## Crystals that contain copper compared by density and mean nearest-neighbour distance

I run RPBE calculations in SIESTA for 13 crystals that contain copper, and the table shows the resulting density and mean nearest-neighbour distance. Unlike the other columns, the mean atomic mass follows directly from the formula.

```
crystal	structure	density (g/cm³)	mean nearest-neighbour distance (Å)	mean atomic mass (u)
InCuAu	P3m1	10.99	2.7694	125.1
TaCu	CsCl type	13.14	2.7176	122.2
CuSn4	Ccce	6.91	2.8474	107.7
Cu9Ag3Sn4	Pm	8.57	2.7236	85.6
Al5NiCuPt2	P3m1	6.97	2.5086	71.9
TiNbCu2	Pmm2	7.24	2.7321	67.0
SrScCu10	P6/mmm	6.71	2.6033	64.0
GaCuSeS	Cc	4.54	2.3871	61.1
Cu2ZnSnS4	I-4	4.21	2.3912	54.9
Sr4CoCuN4	C2/m	4.58	2.1246	52.9
Al5NiCu2Rh2	C2/m	6.05	2.4961	52.7
CuO	P4_2/mmc	5.63	1.9872	39.8
Li5CuSO2	P4/mmm	2.22	2.0274	18.0
```

CuO has the smallest mean nearest-neighbour distance, 1.9872 Å, and CuSn4 the largest, 2.8474 Å. On the whole, the mean nearest-neighbour distance rises with the mean atomic mass: where the mean atomic mass is higher, the mean nearest-neighbour distance tends to be larger too. TaCu and TiNbCu2 go against this: TaCu has the higher mean atomic mass (122.2 u against 67.0 u), yet its mean nearest-neighbour distance is smaller, 2.7176 Å against 2.7321 Å.

Keep in mind that calculations like these say nothing about whether each crystal can be made. Some exist only on paper.